In this table you will find 9 crystals of space group P2/m. I computed their formation energy and net spin moment per atom with PBE, running Quantum ESPRESSO. The column with the mean atomic mass needs no calculation, since the formula already fixes it.

| crystal | formation energy (eV/atom) | net moment per atom (μB) | mean atomic mass (u) |
|---|---|---|---|
| NbV2WO8 | -2.3018 | 0.34 | 42.2 |
| LiV2O4 | -2.2708 | 0.43 | 24.7 |
| Mn3MoO8 | -1.7693 | 0.28 | 32.4 |
| HfCr2AlN4 | -0.8858 | 0.63 | 45.7 |
| FeNiO2 | -0.7237 | 0.00 | 36.6 |
| FeMo3N4 | -0.2624 | 0.35 | 50.0 |
| Mn3Co2Pt5 | -0.2498 | 1.67 | 125.8 |
| Mn6Ni5Pt | -0.0957 | 2.21 | 68.2 |
| Fe2Ni8PdPt | -0.0680 | 0.98 | 73.6 |

Broadly, I see formation energy and mean atomic mass rising and falling together here, in the sense that a higher formation energy tends to come with a higher mean atomic mass. I would point to Mn3MoO8 and NbV2WO8 as a case that goes against this. Although Mn3MoO8 has the higher formation energy (-1.7693 eV/atom, compared with -2.3018 eV/atom), its mean atomic mass (32.4 u) is lower than that of NbV2WO8 (42.2 u). Of the crystals in the table, Fe2Ni8PdPt has the highest formation energy (-0.0680 eV/atom) and NbV2WO8 the lowest (-2.3018 eV/atom). Of the crystals in the table, 4 contain oxygen. Their mean formation energy is -1.7664 eV/atom, against -0.3123 eV/atom for the remaining ones.

Keep in mind that some of these crystals exist only on paper, and calculations like these do not show which of them can be made.